This table collects mean nearest-neighbour distance, elastic constant C44, bulk modulus and Debye temperature for 15 crystals that contain niobium, all obtained from r2SCAN calculations in the unnamed code. The calculations do not address whether these crystals can all be made. Some have not been made.

```
crystal	structure	mean nearest-neighbour distance (Å)	C44 (GPa)	bulk modulus (GPa)	elastic Debye temperature (K)
HfTi2NbN4	P-6m2	2.17	106.5	291.59	659.99
NbPt3	Cu3Au type	2.81	83.0	268.75	278.66
NbIrRu2	P4/mmm	2.74	221.8	305.54	460.59
NbP	rock salt	2.53	53.2	177.24	491.29
Nb5Se4	I4/m	2.64	74.2	120.94	335.04
NbVCS	R3m	2.23	96.0	168.39	541.19
NbO2	rutile	2.01	96.8	258.72	615.80
TiNbCN	P3m1	2.20	133.4	274.69	755.48
HfNbCN	P3m1	2.24	111.9	284.40	566.29
NbCo6Mo	P-6m2	2.46	124.4	276.75	556.47
NbW2C3	P-6m2	2.20	202.3	355.46	622.14
Nb2W3	I4/mmm	2.77	88.9	255.18	346.51
Ta2NbVC2	P3m1	2.14	104.6	249.36	479.84
TaNbV2C4	P4/mmm	2.15	187.9	314.71	761.48
TiNbAlMo	F-43m	2.77	76.5	173.42	384.30
```

As a rule, the mean nearest-neighbour distance is smaller for the crystals whose Debye temperature is higher. HfNbCN departs from the tendency relative to Ta2NbVC2: a higher Debye temperature (566.29 K against 479.84 K) with a larger mean nearest-neighbour distance (2.24 Å against 2.14 Å). The comparison of TiNbCN with NbO2 gives another exception. The values of Debye temperature are 755.48 K for TiNbCN and 615.80 K for NbO2, and those of mean nearest-neighbour distance are 2.20 Å and 2.01 Å. The Debye temperature of TiNbCN is thus higher, while its mean nearest-neighbour distance is larger. The mean nearest-neighbour distance is largest for NbPt3, at 2.81 Å, and smallest for NbO2, at 2.01 Å.